The density, density of states near the Fermi level and volume per atom of crystals of space group P3m1 from calculation

I ran rev-vdW-DF2 calculations in VASP for 18 crystals of space group P3m1, and the table gives their density, density of states near the Fermi level and volume per atom.

```
crystal     density (g/cm³)  DOS within 0.2 eV of the Fermi level (states/eV per atom)  volume per atom (Å³)
PtTeO                11.349                                                      0.096                16.518
Pt2TeSe3              9.475                                                      0.553                22.044
TiCuAg2               8.587                                                      0.582                15.815
W2SeS3                8.214                                                      0.323                18.289
MoPbSe4               7.298                                                      0.710                23.475
Ta2SnSe4S2            6.909                                                      0.561                22.984
NbPtSe2S2             6.901                                                      0.431                20.456
NbGe2AsTe5            6.539                                                      0.515                26.836
ZrMoTeSe3             6.482                                                      0.499                23.554
HfMoTeS3              6.452                                                      0.268                21.371
CdPbPCl               6.320                                                      0.258                25.359
TiNbTe2Se2            6.206                                                      0.718                24.701
TiPbSe2S2             5.684                                                      0.317                23.230
Si4SnPbC4             5.410                                                      0.185                14.928
ZrVSe3S               5.258                                                      0.447                21.640
Al2In2AsN3            5.197                                                      0.100                15.999
GaInSbBr              4.999                                                      0.263                32.070
Fe2PBr                4.921                                                      0.972                18.776
```

Of the crystals in the table, GaInSbBr has the largest volume per atom, at 32.070 Å³, and Si4SnPbC4 has the smallest volume per atom, at 14.928 Å³. In this table, the density of states near the Fermi level and the volume per atom show no clear relation.